Using r2SCAN in the unnamed plane-wave code, we computed the formation energy, density of states near the Fermi level and volume per atom of 17 crystals that contain carbon. The table summarizes these results.

| crystal | structure | formation energy (eV/atom) | DOS within 0.2 eV of the Fermi level (states/eV per atom) | volume per atom (Å³) |
|---|---|---|---|---|
| Ni6Cu2C | Fm-3m | 0.04 | 0.95 | 10.24 |
| NbRuMoC | P-6m2 | −0.20 | 0.58 | 13.31 |
| ZrMoC | I4_1md | −0.37 | 0.53 | 14.81 |
| HfMo2C3 | P-3m1 | −0.33 | 0.51 | 10.96 |
| Ta3VCN3 | P3m1 | −1.06 | 0.41 | 10.42 |
| TaSi4Ge4C | Imm2 | 0.23 | 0.38 | 19.33 |
| Pt2BC2 | I4/mmm | 0.92 | 0.35 | 10.58 |
| Hf2SnC | P6_3/mmc | −0.86 | 0.35 | 17.32 |
| TaW2CN2 | Amm2 | −0.50 | 0.34 | 10.48 |
| Nb2C | CdI2 type | −0.62 | 0.33 | 14.12 |
| TiV2C2 | R-3m | −0.79 | 0.33 | 10.57 |
| WMoC2 | P-3m1 | −0.02 | 0.32 | 10.48 |
| TiMo3C2N2 | P-3m1 | −0.66 | 0.31 | 10.11 |
| Zr2NbCN2 | P-3m1 | −1.40 | 0.30 | 11.90 |
| YC6 | Pm-3m | 2.08 | 0.29 | 9.55 |
| ZrNb3CN3 | Amm2 | −1.22 | 0.28 | 11.29 |
| TaMo2SiC4 | P3m1 | 0.14 | 0.25 | 12.52 |

In this set, the formation energy does not follow the density of states near the Fermi level in any clear way. The mean formation energy is −0.97 eV/atom over the 5 crystals that contain nitrogen. It is 0.02 eV/atom over the remaining crystals.

These calculations do not show whether all of these crystals can be made. Some exist only on paper.